Data for crystals that contain zinc: calculated mean nearest-neighbour distance, density and minimum direct gap

We calculated the mean nearest-neighbour distance, density and minimum direct gap of 9 crystals that contain zinc with rev-vdW-DF2. The calculations were run in CP2K, and the results are collected in the table below.

| crystal | structure | mean nearest-neighbour distance (Å) | density (g/cm³) | minimum direct gap (eV) |
|---|---|---|---|---|
| Zn2SnO4 | Imma | 2.0468 | 6.136 | 0.669 |
| Zn3CdS4 | P-43m | 2.3864 | 4.234 | 1.546 |
| Zn2SeS | P-4m2 | 2.3921 | 4.629 | 1.336 |
| CdZnS2 | P3m1 | 2.4073 | 4.386 | 1.144 |
| ZnSe | P4_2/mnm | 2.4563 | 4.848 | 1.120 |
| ZnCd3Se4 | P3m1 | 2.6061 | 5.305 | 0.411 |
| NaZn2AlTe4 | I-42m | 2.7019 | 4.480 | 1.060 |
| ZnCd3Te4 | P3m1 | 2.7933 | 5.497 | 0.432 |
| ZnPb2Te3 | I-4m2 | 2.9399 | 5.803 | 0.747 |

As a rule, crystals with a larger minimum direct gap have a lower density, though the tendency is not strict. One exception is Zn2SnO4. Its minimum direct gap is larger than that of ZnCd3Se4 (0.669 eV against 0.411 eV), yet its density is higher (6.136 g/cm³ against 5.305 g/cm³).

Of the crystals listed, 3 contain sulfur. Their mean minimum direct gap is 1.342 eV, while that of the others is 0.740 eV. Of the crystals listed, Zn3CdS4 has the largest minimum direct gap, at 1.546 eV, and ZnCd3Se4 has the smallest minimum direct gap, at 0.411 eV.